We calculated the change in volume per atom and distance to the site's neighbours of 11 point defects in crystals that contain lanthanum with PBEsol, using VASP. The table shows the results.

| crystal | crystal structure | defect | change in volume (%) | mean distance to neighbours (Å) |
|---|---|---|---|---|
| KLaTa2O6 | Fm-3m | 16.7% F | 2.628 | 2.1634 |
| LaCu5 | P6/mmm | 6.67% Au | 2.265 | 2.6344 |
| La4Sb3 | I-43d | 16.7% Pb | 0.963 | 3.3540 |
| LaS | rock salt | 3.7% Se | 0.367 | 2.9702 |
| LaFe4Sb12 | Im-3 | 12.5% Co | −0.179 | 2.5260 |
| LaB2ClO4 | P-1 | F-doped, cell of 32 atoms | −0.321 | 1.4810 |
| LaIr2 | cubic Laves | Ca-doped, cell of 24 atoms | −0.557 | 3.1777 |
| La | P6_3/mmc | 2.78% Lu | −0.933 | 3.6009 |
| La3Al | Cu3Au type | Hf-doped, cell of 32 atoms | −1.578 | 3.3286 |
| LaCeO2 | R-3m | Lu-doped, cell of 28 atoms | −1.824 | 2.3283 |
| LaCuO2 | R-3m | Y-doped, cell of 32 atoms | −1.885 | 2.3058 |

The change in volume per atom ranges from −1.885 % for Y-doped LaCuO2 to 2.628 % for KLaTa2O6 with 16.7% F. In this table, the change in volume per atom and the distance to the site's neighbours show no clear relation.